### Defect formation energy and maximum shift of a host atom of oxygen interstitials

The following table holds calculated values. It gives the defect formation energy and maximum shift of a host atom for 14 oxygen interstitials. The calculations used SevenNet-l3i5 in SevenNet.

| crystal | crystal structure | defect | defect formation energy (eV) | max. shift of a host atom (Å) |
|---|---|---|---|---|
| BaCaNb2O6 | Amm2 | O interstitial, cell of 31 atoms | −2.2 | 0.730 |
| Al4AsP3 | I-42m | O interstitial, −0.5% biaxial strain in the (001) plane, cell of 41 atoms | −1.7 | 0.478 |
| Ge | P6_3/mmc | O interstitial, cell of 37 atoms | −1.1 | 0.412 |
| Sb4Te3Se3 | Pm | O interstitial, cell of 31 atoms | −1.0 | 0.557 |
| ScAlIn3N5 | R3m | O interstitial, cell of 31 atoms | −0.8 | 0.667 |
| Zr3Si3N8 | R3 | O interstitial, cell of 29 atoms | −0.7 | 0.667 |
| Hf2Al4C5 | R-3m | O interstitial, cell of 34 atoms | −0.7 | 0.332 |
| Hf2TiNbN4 | Pmmm | O interstitial, cell of 33 atoms | −0.2 | 0.408 |
| ZnS | wurtzite | O interstitial, cell of 37 atoms | 0.3 | 0.534 |
| Au | fcc | O interstitial, cell of 28 atoms | 0.8 | 0.282 |
| Ta2O5 | Cmmm | O interstitial, cell of 29 atoms | 1.0 | 0.739 |
| LiTaO3 | R-3 | O interstitial, cell of 41 atoms | 1.6 | 0.824 |
| TiNb3N4 | P-6m2 | O interstitial, cell of 33 atoms | 1.7 | 0.202 |
| NaMgF3 | Pnma | O interstitial, cell of 41 atoms | 3.5 | 1.060 |

In this table, the defect formation energy and the maximum shift of a host atom show no clear relation. The defect formation energy ranges from −2.2 eV for the O interstitial in BaCaNb2O6 to 3.5 eV for the O interstitial in NaMgF3. Every defect is neutral. The pure elements serve as the source and sink of the exchanged atoms.